### Table of formation energy, band gap and volume per atom for crystals of space group Cmmm that contain fluorine

The table lists the formation energy, band gap and volume per atom of 10 crystals of space group Cmmm that contain fluorine, calculated with PBEsol in Quantum ESPRESSO 7.5.

\begin{tabular}{lrrr}
\hline
crystal & formation energy (eV/atom) & band gap (eV) & volume per atom (Å³) \\
\hline
Na2YTe2F & -1.6453 & 0.805 & 27.8 \\
Sr2OF2 & -3.2418 & 2.845 & 16.7 \\
MnZnCl2F2 & -1.6346 & 0.737 & 15.9 \\
CaCdF4 & -3.0194 & 4.404 & 15.5 \\
SrZnH2F2 & -1.5235 & 0.577 & 14.3 \\
CaZnF4 & -3.0826 & 4.909 & 13.5 \\
MgCdF4 & -2.8134 & 4.043 & 13.1 \\
BeCdF4 & -2.4768 & 3.687 & 11.1 \\
MnNF & -0.8611 & 0.000 & 10.3 \\
CrNF & -1.0447 & 0.000 & 10.3 \\
\hline
\end{tabular}

The highest formation energy in the table belongs to MnNF, the lowest formation energy to Sr2OF2. Crystals with a higher formation energy tend to have a smaller band gap, though not without exception. CaCdF4 and Sr2OF2 depart from this pattern. The formation energy is higher for CaCdF4 (-3.0194 eV/atom) than for Sr2OF2 (-3.2418 eV/atom), yet the band gap of CaCdF4, at 4.404 eV, is larger than the 2.845 eV found for Sr2OF2. The 3 crystals that contain cadmium have a mean formation energy of -2.7699 eV/atom, the others one of -1.8619 eV/atom. Along BeCdF4 -2.4768 eV/atom, MgCdF4 -2.8134 eV/atom, CaCdF4 -3.0194 eV/atom, where a single element moves down its group, the formation energy drops at every step.

Calculations with PBEsol generally yield band gaps smaller than the measured ones.